Crystals of space group Pmm2, calculated densities of states near the Fermi level

The table below lists the densities of states near the Fermi level of 11 crystals of space group Pmm2, calculated with PBEsol in FLEUR MaX-R8.1. All calculations started from structures that had been relaxed with PBE. The mean atomic mass was not a result of the calculations. It follows from the formula.

```
crystal     mean atomic mass (u)  DOS within 0.2 eV of the Fermi level (states/eV per atom)
YHf2Nb                       135                                                      1.031
CrRu6Mo                       94                                                      1.011
Ni4BiAs3                      84                                                      0.643
CrMoN2                        44                                                      0.641
Ti2VMoSi4                     44                                                      0.606
Ti2NbMoSi4                    50                                                      0.513
HfTa2NbSi4                    93                                                      0.466
InBSbP                        70                                                      0.454
Ti2TaMoSi4                    61                                                      0.440
VRe3P4                        92                                                      0.406
TaWMo2P4                      85                                                      0.384
```

At the top of the range for density of states near the Fermi level was YHf2Nb with 1.031 states/eV per atom. At the bottom was TaWMo2P4 with 0.384 states/eV per atom. The density of states near the Fermi level did not follow the mean atomic mass in any clear way here.

We split the table into the 3 crystals that contain phosphorus and the rest. Their mean densities of states near the Fermi level were 0.415 states/eV per atom and 0.669 states/eV per atom. Along Ti2VMoSi4 0.606 states/eV per atom, Ti2NbMoSi4 0.513 states/eV per atom, Ti2TaMoSi4 0.440 states/eV per atom, with one element stepping down its group, each step lowered the density of states near the Fermi level. A similar mean atomic mass did not mean a similar density of states near the Fermi level: Ni4BiAs3 had 84 u and 0.643 states/eV per atom, TaWMo2P4 had 85 u and 0.384 states/eV per atom.

Calculations of this kind do not show whether all of these crystals can be made, and some of them exist only on paper.